The table below lists the gap between filled and empty levels and maximum atomic spin moment of 6 point defects in crystals that contain selenium, calculated with LDA in SIESTA 5.4.2. All calculations were performed on structures that had been relaxed beforehand with PBE+D3(BJ).

| crystal | crystal structure | defect | gap between filled and empty levels (eV) | max. spin moment of an atom (μB) |
|---|---|---|---|---|
| GaInSe2 | P-6m2 | Se-on-Ga antisite, cell of 32 atoms | 0.04 | 0.42 |
| WMoTeSe3 | P3m1 | Se-on-W antisite (next to 6 Se), cell of 36 atoms | 0.00 | 0.00 |
| GaSe | R3m | Se-on-Ga antisite (site 2 of 2), cell of 28 atoms | 0.00 | 0.37 |
| Bi2Se3 | Pnma | 12.5% Cr | 0.44 | 3.11 |
| W2SeS3 | P3m1 | Fe-doped, +1% biaxial strain in the (0001) plane, cell of 24 atoms | 0.03 | 1.70 |
| WMoSe2S2 | P-6m2 | F-doped, cell of 24 atoms | 0.00 | 0.26 |

A larger gap between filled and empty levels mostly goes together with a larger maximum atomic spin moment in this table. The tendency does not hold for the Se-on-Ga antisite in GaInSe2 and Fe-doped W2SeS3: with 0.04 eV the gap between filled and empty levels of the Se-on-Ga antisite in GaInSe2 is larger than the 0.03 eV of Fe-doped W2SeS3, while the maximum atomic spin moment of the Se-on-Ga antisite in GaInSe2, 0.42 μB, is smaller than that of Fe-doped W2SeS3, 1.70 μB. For the 3 crystals that contain tungsten, the gap between filled and empty levels averages 0.01 eV. The corresponding figure for the other crystals is 0.16 eV.